We calculated the volume per atom and density of 14 crystals of space group I4/mmm that contain bromine. The method was PBE. The program was VASP 6.6.1. The results are collected in the table below. The average atomic mass is given for reference. It follows from the formula of each crystal.

```
crystal  volume per atom (Å³)  density (g/cm³)  mean atomic mass (u)
B3C2Br                    8.4              4.5                 22.73
K4SBr2                   43.4              1.9                 49.75
K2Br                     45.5              1.9                 52.70
V3Br                     14.4              6.7                 58.18
BeBr3                    28.6              3.6                 62.18
CoBr4                    27.1              4.6                 75.71
ZnBr3                    30.8              4.1                 76.27
WBr4F2                   33.8              3.8                 77.35
RbBr                     42.8              3.2                 82.69
ZrBr3                    22.9              6.0                 82.73
AgBr3                    33.9              4.3                 86.90
Er4Br                    32.7              7.6                149.79
Au2Br                    26.3             10.0                157.95
Pt3Br                    17.1             16.2                166.29
```

Let us start with the volume per atom. K2Br has the largest volume per atom in the table, at 45.5 Å³. B3C2Br has the smallest, at 8.4 Å³. A pattern appears when we sort by volume per atom. As the volume per atom becomes larger, the density mostly becomes lower. Some crystals may break the pattern. Be careful with this trend. For Er4Br, the volume per atom is 32.7 Å³ and the density is 7.6 g/cm³. For B3C2Br, the volume per atom is 8.4 Å³ and the density is 4.5 g/cm³. Here the larger volume per atom comes with a density that is higher. At first this result may look odd. The crystal Er4Br has the larger volume per atom, but it is denser than B3C2Br. The explanation is the mean atomic mass: 149.79 u for Er4Br and 22.73 u for B3C2Br. Density is mean atomic mass over volume per atom. So the heavier atoms of Er4Br account for its higher density. Here is one more case that does not follow the tendency. It concerns AgBr3 and BeBr3. AgBr3 has a larger volume per atom than BeBr3 (33.9 Å³ and 28.6 Å³). But AgBr3 has a higher density (4.3 g/cm³ and 3.6 g/cm³). Compare AgBr3 with BeBr3. The crystal AgBr3 has more room per atom. Yet AgBr3 is denser. This is because its atoms are heavier on average, at 86.90 u compared with 62.18 u. Since density is mean atomic mass divided by volume per atom, this fully explains the result. PBE usually gives volumes slightly larger than measured ones. So its densities are slightly too low.